The table below lists the volume per atom and shear modulus of 8 crystals of two elements, which I calculated with PBE+SOC in SIESTA.

```
crystal    structure  volume per atom (Å³)  shear modulus (GPa)
HfN        rock salt                 11.74                  142
ZrN        rock salt                 12.21                  146
InN      zinc blende                 16.47                   48
InN         wurtzite                 16.47                   47
BaO        rock salt                 21.85                   40
MgTe     zinc blende                 35.05                   13
CsF      zinc blende                 35.79                    3
BaSe       rock salt                 37.12                   22
```

Sorting by shear modulus roughly reverses the order by volume per atom, since higher shear moduli tend to come with smaller volumes per atom. One pair that does not fit is ZrN (shear modulus 146 GPa, volume per atom 12.21 Å³) and HfN (shear modulus 142 GPa, volume per atom 11.74 Å³). The shear modulus of ZrN is higher, and still its volume per atom is larger. Of all entries, ZrN comes out with the highest shear modulus (146 GPa). The lowest shear modulus is that of CsF, at 3 GPa.